I run LDA calculations in SIESTA for 11 crystals of three elements, and the table shows the resulting formation energy and mean nearest-neighbour distance. The mean atomic mass is taken from the formula, not from the calculations.

| crystal | structure | formation energy (eV/atom) | mean atomic mass (u) | mean nearest-neighbour distance (Å) |
|---|---|---|---|---|
| Mg3CdO4 | Amm2 | -2.487 | 31 | 1.98 |
| Ca2TeSe | P-6m2 | -1.899 | 72 | 3.00 |
| TaNbP2 | Pc | -1.086 | 84 | 2.50 |
| MoPN3 | Amm2 | -0.803 | 34 | 1.71 |
| NaMgSb | P4/nmm | -0.536 | 56 | 2.94 |
| Ni2RuSi6 | P-3m1 | -0.417 | 43 | 2.33 |
| Zn2PbSe3 | Immm | -0.390 | 96 | 2.64 |
| VMoGe4 | Pmc2_1 | -0.196 | 73 | 2.55 |
| LiCd2Ag3 | P-3m1 | -0.168 | 93 | 2.74 |
| AlBP2 | C2/m | -0.060 | 25 | 2.00 |
| Fe4Co3Ni | Im-3m | 0.048 | 57 | 2.40 |

As a rule, though not a strict one, a crystal with a larger mean nearest-neighbour distance also has a higher mean atomic mass. NaMgSb and TaNbP2 go against this: NaMgSb has the larger mean nearest-neighbour distance (2.94 Å against 2.50 Å), yet its mean atomic mass is lower, 56 u against 84 u. MoPN3 has the smallest mean nearest-neighbour distance, 1.71 Å, and Ca2TeSe the largest, 3.00 Å.